Minimum direct gap and density of crystals of space group Pnma

Calculations with PBEsol in GPAW gave the minimum direct gap and density of 17 crystals of space group Pnma. The table below shows the results.

\begin{tabular}{lrr}
\hline
crystal & minimum direct gap (eV) & density (g/cm³) \\
\hline
Ca2Si & 0.149 & 2.24 \\
SrCaSn & 0.277 & 4.03 \\
NaHfCuSe3 & 0.294 & 6.43 \\
K2Te3 & 0.764 & 4.24 \\
Ba5P4 & 0.948 & 4.72 \\
Rb3LiGe4 & 0.980 & 3.67 \\
Cs3LiGe4 & 1.095 & 4.24 \\
Cs2O & 1.722 & 5.23 \\
MgTiO3 & 2.465 & 4.06 \\
HfCdO3 & 2.496 & 9.11 \\
TlPbCl3 & 2.848 & 6.08 \\
BaH2 & 3.166 & 4.38 \\
CaH2 & 3.569 & 2.04 \\
PbCl2 & 3.865 & 6.05 \\
Mg2SiO4 & 4.678 & 3.19 \\
YAlO3 & 5.769 & 5.35 \\
CaF2 & 7.668 & 3.54 \\
\hline
\end{tabular}

In this table, the density and the minimum direct gap show no clear relation. The density of HfCdO3 is 9.11 g/cm³. This is the highest value in the table. The density of CaH2 is the lowest, at 2.04 g/cm³.